Calculations with PBE in GPAW 26.7.0 provide the maximum shift of a host atom and outward shift of the neighbours of the 9 point defects in crystals that contain germanium shown in the table below.

| crystal | crystal structure | defect | max. shift of a host atom (Å) | mean outward shift of neighbours (Å) |
|---|---|---|---|---|
| Si3Ge3SnC | Cm | C-on-Ge antisite (site 2 of 3), cell of 32 atoms | 0.399 | −0.351 |
| Si2GeSn | P-4m2 | Si-on-Ge antisite, cell of 32 atoms | 0.052 | −0.052 |
| SiGe3 | C2/m | Si vacancy (next to 4 Ge), cell of 31 atoms | 0.447 | −0.172 |
| NbGe2 | P6_222 | Ge-on-Nb antisite, cell of 27 atoms | 0.211 | 0.057 |
| Si2Ge | C2/m | Si-on-Ge antisite (next to 1 Ge and 3 Si), cell of 24 atoms | 0.043 | −0.037 |
| Ge7Sn | P3m1 | Sn vacancy, +3% biaxial strain in the (0001) plane, cell of 31 atoms | 0.293 | −0.190 |
| SiGe5 | R3 | Ge vacancy (site 6 of 6), cell of 23 atoms | 0.348 | −0.335 |
| SiGe7 | Amm2 | Ge-on-Si antisite, cell of 32 atoms | 0.046 | 0.044 |
| SiGe | P3m1 | Ge vacancy (next to 4 Ge), cell of 23 atoms | 0.328 | −0.239 |

A larger maximum shift of a host atom is, for the most part, accompanied by a smaller outward shift of the neighbours. The Si vacancy in SiGe3 departs from this trend. Its maximum shift of a host atom is larger than that of the Ge vacancy in SiGe5 (0.447 Å against 0.348 Å), yet its outward shift of the neighbours is larger (−0.172 Å against −0.335 Å). The comparison of the Ge-on-Nb antisite in NbGe2 with the Si-on-Ge antisite in Si2Ge likewise departs from the trend. Here the Ge-on-Nb antisite in NbGe2 exhibits the larger maximum shift of a host atom (0.211 Å versus 0.043 Å), yet its outward shift of the neighbours of 0.057 Å is larger than the −0.037 Å found for the Si-on-Ge antisite in Si2Ge. At the extremes of the table are the Ge-on-Nb antisite in NbGe2, whose outward shift of the neighbours of 0.057 Å is the largest outward shift of the neighbours listed, and the C-on-Ge antisite in Si3Ge3SnC, whose outward shift of the neighbours of −0.351 Å is the smallest outward shift of the neighbours.